Scope: 11 crystals that contain tin. Quantities: minimum direct gaps. Method: r2SCANh, run in VASP. The crystal structures were relaxed beforehand with a different method, PBE. The mean atomic mass is not a calculated result. It follows from the chemical formula.

```
crystal     structure  minimum direct gap (eV)  mean atomic mass (u)
Ca2TiSnO6        Amm2                      4.6                  34.3
Ca2HfSnO6        Amm2                      4.5                  47.3
Sr2TiSnO6        I4/m                      4.2                  43.8
GeSnO3           Amm2                      3.6                  47.9
SnSiO4           Cmmm                      3.4                  35.1
SnSiO4        P-42_1m                      3.4                  35.1
Rb2SrSnBr6     P2_1/c                      2.5                  85.7
Cs2SnI5Cl        I4mm                      1.2                 117.2
Zn2HgSn3P6      P-4m2                      0.8                  72.8
CeCuSnH         P-3m1                      0.6                  80.8
Si2Ge2Sn          R3m                      0.5                  64.0
```

As a rule, the mean atomic mass is lower for the crystals whose minimum direct gap is larger. Rb2SrSnBr6 departs from the tendency relative to Si2Ge2Sn: a larger minimum direct gap (2.5 eV against 0.5 eV) with a higher mean atomic mass (85.7 u against 64.0 u). The comparison of Ca2HfSnO6 with SnSiO4 (Cmmm) gives another exception. The values of minimum direct gap are 4.5 eV for Ca2HfSnO6 and 3.4 eV for SnSiO4 (Cmmm), and those of mean atomic mass are 47.3 u and 35.1 u. The minimum direct gap of Ca2HfSnO6 is thus larger, while its mean atomic mass is higher.